Calculations with PBE, performed in VASP 6.6.1, provide the maximum atomic spin moment and degree of spin polarisation near the Fermi level of the 12 crystals that contain ruthenium tabulated below. Prior to these calculations, the structures had been relaxed with PBEsol.

```
crystal             structure  max. spin moment of an atom (μB)  degree of spin polarisation (%)
Co3Ru4                   R-3m                             0.949                              4.5
NbCo3Cu3Ru              P-4m2                             1.341                             43.4
YIn2Ru3                P6/mmm                             0.658                             21.6
Sr2ZrRuO6                C2/m                             1.410                             98.2
YRu3Sn2                P6/mmm                             0.271                              8.5
Fe2Ni3Ru3                Pmmm                             2.379                              1.8
SrRuO3       cubic perovskite                             1.232                              0.8
YRu3Pb2                P6/mmm                             0.306                             14.3
Ce2AlRuO6              P4/mmm                             0.824                             79.9
Sr2HfRuO6                C2/m                             1.395                             98.3
Pd3Ru3Si2Ge               P-6                             0.195                              1.4
Fe2CoPt2Ru3              Pmm2                             2.692                              3.6
```

Knowledge of the degree of spin polarisation near the Fermi level of a crystal in this table gives little indication of its maximum atomic spin moment. The degree of spin polarisation near the Fermi level ranges from 0.8 % for SrRuO3 to 98.3 % for Sr2HfRuO6. Taken as a group, the 4 crystals that contain oxygen have a mean degree of spin polarisation near the Fermi level of 69.3 %, against 12.4 % for the rest of the table.